My calculations with GLLB-SC in GPAW gave the minimum direct gaps of the 14 crystals that contain sulfur shown in the table. For the geometry of each crystal I used structures relaxed earlier with r2SCAN. The mean atomic mass in the table is not a result of my calculations. It follows directly from the formula of each crystal.

```
crystal          structure  minimum direct gap (eV)  mean atomic mass (u)
Ge2As2Te3S2             Cm                      0.6                    82
Zn4TeSeS2             P3m1                      0.8                    67
Pb2SeS              P4/nmm                      1.0                   131
Pb6TeSe3S2              P2                      1.1                   139
TaTlS3                Pnma                      1.1                    96
Zr2Hf2SeS7              Cm                      1.4                    70
Mg3Zn2Cd3S8           C2/m                      2.0                    50
CdS            zinc blende                      2.3                    72
ZnS              NiAs type                      2.4                    49
ZnPbS2                P3m1                      2.7                    84
Mg3ZnCd2Se3S3           Cm                      3.2                    58
GeSeS           I2_12_12_1                      3.4                    61
GeS2                 I-42d                      4.4                    46
SiS2                 I-42d                      5.4                    31
```

In general I found that a higher mean atomic mass goes together with a smaller minimum direct gap, but not in every case. I noticed at least one case that does not fit. With 84 u, the mean atomic mass of ZnPbS2 is higher than the 67 u of Zn4TeSeS2, but the minimum direct gap of ZnPbS2 is larger, at 2.7 eV against 0.8 eV. A further exception in my data is Pb6TeSe3S2 compared with Ge2As2Te3S2. Although the mean atomic mass of Pb6TeSe3S2 is higher (139 u, against 82 u for Ge2As2Te3S2), its minimum direct gap is larger, at 1.1 eV compared with 0.6 eV.